The density, minimum optical phonon frequency and maximum zone-centre phonon frequency without LO shift of crystals of space group P-4m2

Each of the 8 crystals of space group P-4m2 in the table has its density, minimum optical phonon frequency and maximum zone-centre phonon frequency without LO shift from a calculation with LDA, run in VASP.

| crystal | density (g/cm³) | min. optical phonon at Γ (cm⁻¹) | max. phonon at Γ, no LO shift (cm⁻¹) |
|---|---|---|---|
| ZrGeO4 | 6.14 | -103.39 | 722.7 |
| GaInSb2 | 5.79 | 43.13 | 206.2 |
| In2AsP | 5.34 | 59.33 | 303.4 |
| AlInAs2 | 4.88 | 68.56 | 350.2 |
| Ga4AsP3 | 4.59 | 73.65 | 379.2 |
| Si3Sn | 3.69 | 93.77 | 457.8 |
| Ga2PN | 5.10 | 129.44 | 505.9 |
| MgZnO2 | 4.41 | 184.79 | 560.5 |

Of all entries, ZrGeO4 shows the highest density and Si3Sn the lowest density. There is a tendency for the density to be lower in crystals whose minimum optical phonon frequency is higher. The tendency does not hold for Ga2PN and Ga4AsP3. The minimum optical phonon frequency of Ga2PN is higher (129.44 cm⁻¹ against 73.65 cm⁻¹), but its density is higher (5.10 g/cm³ against 4.59 g/cm³).

The table lists imaginary phonon frequencies as negative numbers. Any such value shows that the structure is unstable in this form.